Films with (111) faces and their calculated electron affinity, ionisation energy and minimum direct gap

The table lists the electron affinity, ionisation energy and minimum direct gap of 7 films with (111) faces, calculated with HSE03 in VASP. Structural relaxation preceded the calculations and was carried out with PBE.

| crystal | crystal structure | film | electron affinity (eV) | ionisation energy (eV) | minimum direct gap (eV) |
|---|---|---|---|---|---|
| Li2S(111) | antifluorite | 9.9 Å | 1.1 | 5.258 | 4.2 |
| Ge(111) | diamond | 10.0 Å, H-capped | 3.9 | 4.758 | 0.9 |
| Li4In2Te3(111) | – | 11 Å, In at the surface | 2.7 | 4.697 | 2.3 |
| Li4Cu2Te3(111) | – | 11 Å, Cu at the surface | 3.7 | 5.504 | 1.8 |
| Cu2O(111) | Pn-3m | 7.5 Å | 4.0 | 5.665 | 1.6 |
| Na2Li4Te3(111) | – | 11 Å, Na at the surface | 1.2 | 3.163 | 2.0 |
| Li2Te(111) | – | 11 Å, Li at the surface | 1.6 | 5.010 | 3.6 |

The smallest electron affinity in the table is that of Li2S(111) (1.1 eV), and the largest electron affinity is that of Cu2O(111) (4.0 eV). Crystals with a larger electron affinity tend to have a smaller minimum direct gap. Comparing Li4In2Te3(111) with Na2Li4Te3(111) gives a counterexample. The electron affinity of Li4In2Te3(111) (2.7 eV) exceeds that of Na2Li4Te3(111) (1.2 eV), while the minimum direct gap of Li4In2Te3(111) (2.3 eV) is larger than that of Na2Li4Te3(111) (2.0 eV).